This table reports calculated density, band gap and volume per atom for 10 crystals that contain oxygen. The calculations were made with LDA in CP2K. The mean atomic mass is fixed by the formula of each crystal and is therefore not a calculated result. Band gaps calculated with LDA are usually smaller than measured ones.

\begin{tabular}{lrrrr}
\hline
crystal & density (g/cm³) & mean atomic mass (u) & band gap (eV) & volume per atom (Å³) \\
\hline
InAgO2 (P4/mmm) & 7.65 & 63.67 & 0.000 & 13.8 \\
La3InO (Pm-3m) & 7.27 & 109.51 & 0.000 & 25.0 \\
LaBiO3 (R3c) & 8.02 & 79.18 & 3.125 & 16.4 \\
CaCuSnO3 (P4mm) & 5.27 & 45.06 & 0.000 & 14.2 \\
SiO2 (Pa-3) & 4.62 & 20.03 & 4.627 & 7.2 \\
VO (rock salt) & 6.49 & 33.47 & 0.000 & 8.6 \\
AlGaAg2O4 (P-3m1) & 6.99 & 47.06 & 1.108 & 11.2 \\
SnO2 (C2) & 3.26 & 50.24 & 2.487 & 25.6 \\
Zn3CdO4 (Amm2) & 5.93 & 46.57 & 0.261 & 13.1 \\
La2AlBiO6 (R-3) & 7.55 & 60.98 & 1.739 & 13.4 \\
\hline
\end{tabular}

In this table, the band gap and the density show no clear relation to each other.